**Minimum direct gap and mean nearest-neighbour distance of crystals of three elements**

For 7 crystals of three elements I computed the minimum direct gap and mean nearest-neighbour distance with PBEsol in ABINIT, and the results are collected in the table below.

<table>
<tr><th>crystal</th><th>structure</th><th>minimum direct gap (eV)</th><th>mean nearest-neighbour distance (Å)</th></tr>
<tr><td>GaHO2</td><td>Pnnm</td><td>3.545</td><td>1.4033</td></tr>
<tr><td>ZrGeO4</td><td>P4/nbm</td><td>3.658</td><td>1.8588</td></tr>
<tr><td>Hf2SnO6</td><td>C2</td><td>3.697</td><td>1.9299</td></tr>
<tr><td>Li5SbO5</td><td>C2/m</td><td>3.349</td><td>1.9648</td></tr>
<tr><td>SnPbO3</td><td>R-3</td><td>3.110</td><td>2.1138</td></tr>
<tr><td>Ga2CdTe4</td><td>I-4</td><td>1.098</td><td>2.6604</td></tr>
<tr><td>LuNiSb</td><td>half-Heusler</td><td>1.244</td><td>2.6750</td></tr>
</table>

The mean nearest-neighbour distance and the minimum direct gap broadly run against each other here: where the first is larger, the second is usually smaller. The trend breaks for Hf2SnO6 relative to GaHO2, where a larger mean nearest-neighbour distance (1.9299 Å rather than 1.4033 Å) comes with a minimum direct gap that is larger, namely 3.697 eV rather than 3.545 eV. The mean nearest-neighbour distance is largest for LuNiSb, at 2.6750 Å, and smallest for GaHO2, at 1.4033 Å.